I've put the formation energy and volume per atom of 8 crystals that contain sulfur into the table below. The figures come from SevenNet-l3i5+D3(BJ) calculations run in SevenNet. The mean atomic mass isn't a calculated result, of course: it follows directly from the formula.

```
crystal	formation energy (eV/atom)	mean atomic mass (u)	volume per atom (Å³)
NaCuH2S2 (Pm)	-0.4571	25	15.153
SnS2 (P6_3mc)	-0.5386	61	22.877
SnS2 (CdI2 type)	-0.5410	61	22.561
Zn3Cd2S5 (R3m)	-0.7705	58	21.693
TiSnSe2S2 (P3m1)	-0.8230	65	22.159
MgAlGaS4 (R3m)	-1.0188	36	19.976
LaBiS2O (P4/nmm)	-1.8911	86	22.361
Sr4SeS3 (Pm-3m)	-2.2524	66	27.694
```

If you compare two crystals, the one with the higher mean atomic mass usually has the lower formation energy. There are exceptions, such as SnS2 (P6_3mc) compared with MgAlGaS4. The mean atomic mass is higher for SnS2 (P6_3mc), at 61 u rather than 36 u, and yet the formation energy is higher, at −0.5386 eV/atom rather than −1.0188 eV/atom. The 3 crystals that contain tin have a mean formation energy of −0.6342 eV/atom, compared with −1.2780 eV/atom for the rest. The formation energy is highest for NaCuH2S2, at −0.4571 eV/atom, and lowest for Sr4SeS3, at −2.2524 eV/atom.